Calculated mean nearest-neighbour distance, net spin moment per atom and density of crystals that contain nickel

The mean nearest-neighbour distance, net spin moment per atom and density of 13 crystals that contain nickel were calculated with VASP at the r2SCAN+rVV10 level and are collected in the table. The mean atomic mass follows from the formula alone and needs no calculation.

```
crystal            structure  mean nearest-neighbour distance (Å)  net moment per atom (μB)  density (g/cm³)  mean atomic mass (u)
FeNi3             Cu3Au type                                 2.48                      1.31              9.0                  58.0
MnNi3             Cu3Au type                                 2.50                      1.38              8.7                  57.8
FeNi                 WC type                                 2.49                      1.69              8.6                  57.3
NiO                rock salt                                 2.09                      1.00              6.8                  37.3
NiSb2O6                P-31m                                 2.01                      0.22              6.5                  44.2
NiO2                  rutile                                 1.84                      0.14              5.8                  30.2
NiBr2                   R-3m                                 2.54                      0.67              5.2                  72.8
NiPSe3                   R-3                                 2.27                      0.00              5.1                  65.3
Ni2P2Se3S3                R3                                 2.18                      0.00              4.3                  51.2
KNiF3       cubic perovskite                                 2.16                      0.40              4.1                  31.0
NiH2O2                  P3m1                                 1.16                      0.40              3.9                  18.5
NiPS3                   C2/m                                 2.11                      0.00              3.3                  37.2
NiPS4                   C2/m                                 2.08                      0.17              3.2                  36.3
```

On the whole, the net spin moment per atom is larger where the density is higher. One exception is NiO2, whose density of 5.8 g/cm³ is higher than the 4.1 g/cm³ of KNiF3, whilst its net spin moment per atom, 0.14 μB, is smaller than 0.40 μB.